Density of states near the Fermi level, degree of spin polarisation near the Fermi level and maximum atomic spin moment for a set of crystals of two elements

We calculated the density of states near the Fermi level, degree of spin polarisation near the Fermi level and maximum atomic spin moment of 7 crystals of two elements with PBE. The runs were done in FLEUR. The table shows the results. Before these calculations, the structures were relaxed with LDA.

```
crystal,structure,DOS within 0.2 eV of the Fermi level (states/eV per atom),degree of spin polarisation (%),max. spin moment of an atom (μB)
Co3Cu2,Immm,0.99,67.2,1.59
FeW3,R-3m,0.78,28.9,2.15
MnSi,P2_13,0.66,35.8,0.91
CrSb,NiAs type,0.58,21.6,2.46
Ni3Pd,Pmm2,1.91,82.1,0.73
MnRh,CsCl type,0.72,74.4,3.34
Co2Pd,CdI2 type,0.81,58.8,1.79
```

Crystals with a higher degree of spin polarisation near the Fermi level mostly have a higher density of states near the Fermi level. One exception is MnRh. It has a higher degree of spin polarisation near the Fermi level than Co2Pd (74.4 % against 58.8 %), but a lower density of states near the Fermi level (0.72 states/eV per atom against 0.81 states/eV per atom). The density of states near the Fermi level is highest for Ni3Pd (1.91 states/eV per atom) and lowest for CrSb (0.58 states/eV per atom).